## Calculated effective hole mass and lattice parameter a for crystals of space group Imm2 that contain tellurium

For 11 crystals of space group Imm2 that contain tellurium, the effective hole mass and lattice parameter a were calculated with PBE, using Quantum ESPRESSO. The results are given in the following table.

| crystal | hole mass (mₑ) | a (Å) |
|---|---|---|
| ZnCd4Te5 | 0.14 | 4.6163 |
| Cd7Te2Se2S3 | 0.15 | 4.3902 |
| Cd3TeSeS | 0.15 | 4.4353 |
| Zn3Cd4Te7 | 0.17 | 4.5464 |
| Zn3Te2Se | 0.18 | 4.2721 |
| Zn3TeSeS | 0.23 | 4.1029 |
| MgCd2Te2S | 0.25 | 4.4951 |
| Zn7Te2Se2S3 | 0.37 | 4.0600 |
| Zn2CdTeS2 | 0.52 | 4.0968 |
| MgZn2TeS2 | 0.59 | 4.0669 |
| Mg7Te2Se2S3 | 0.61 | 4.2494 |

The lattice parameter a ranges from 4.0600 Å for Zn7Te2Se2S3 to 4.6163 Å for ZnCd4Te5. In general, the lattice parameter a is smaller where the effective hole mass is larger. Against the tendency, Mg7Te2Se2S3 shows a larger effective hole mass than Zn7Te2Se2S3 (0.61 mₑ against 0.37 mₑ) together with a larger lattice parameter a (4.2494 Å against 4.0600 Å). Averaged over the 6 crystals that contain cadmium, the lattice parameter a is 4.4300 Å, against 4.1503 Å for the remaining crystals.